**Table of mean nearest-neighbour distance and density for crystals of space group Cmmm that contain oxygen**

The table lists the mean nearest-neighbour distance and density of 11 crystals of space group Cmmm that contain oxygen, calculated with SevenNet-0+D3(BJ) in SevenNet 0.13.0. The column of mean atomic mass is obtained directly from the composition.

| crystal | mean nearest-neighbour distance (Å) | mean atomic mass (u) | density (g/cm³) |
|---|---|---|---|
| TiPbO4 | 2.01 | 53.2 | 7.180 |
| Sr2Br2O | 2.80 | 70.2 | 4.418 |
| TiGeO4 | 1.92 | 30.7 | 5.076 |
| HfTiO4 | 1.99 | 48.4 | 6.963 |
| KTaO3 | 2.15 | 53.6 | 6.569 |
| Ca2Cl2O | 2.56 | 33.4 | 2.770 |
| Si3GeO8 | 1.79 | 23.7 | 4.753 |
| Sr2I2O | 2.89 | 89.0 | 4.917 |
| Ba2Cl2O | 2.85 | 72.3 | 4.324 |
| Sr2Cl2O | 2.70 | 52.4 | 3.680 |
| SrZr2PbO6 | 2.22 | 57.3 | 6.669 |

The mean nearest-neighbour distance is largest for Sr2I2O and smallest for Si3GeO8, at 2.89 Å and 1.79 Å respectively. The table shows a broad positive relation between mean atomic mass and mean nearest-neighbour distance: a higher mean atomic mass usually accompanies a larger mean nearest-neighbour distance.

An exception is TiPbO4: its mean atomic mass is higher than that of Ca2Cl2O (53.2 u against 33.4 u), yet its mean nearest-neighbour distance is smaller (2.01 Å against 2.56 Å). Comparison of KTaO3 with Sr2Cl2O gives a further exception. For mean atomic mass, KTaO3 gives 53.6 u and Sr2Cl2O gives 52.4 u, so KTaO3 has the higher mean atomic mass. For mean nearest-neighbour distance, KTaO3 gives 2.15 Å and Sr2Cl2O gives 2.70 Å, so the mean nearest-neighbour distance of KTaO3 is smaller. Although TiPbO4 and Sr2Cl2O nearly agree in mean atomic mass, at 53.2 u and 52.4 u, their values of mean nearest-neighbour distance are distinct: 2.01 Å and 2.70 Å. Down the group, the mean nearest-neighbour distance increases at each step: Ca2Cl2O 2.56 Å, Sr2Cl2O 2.70 Å, Ba2Cl2O 2.85 Å.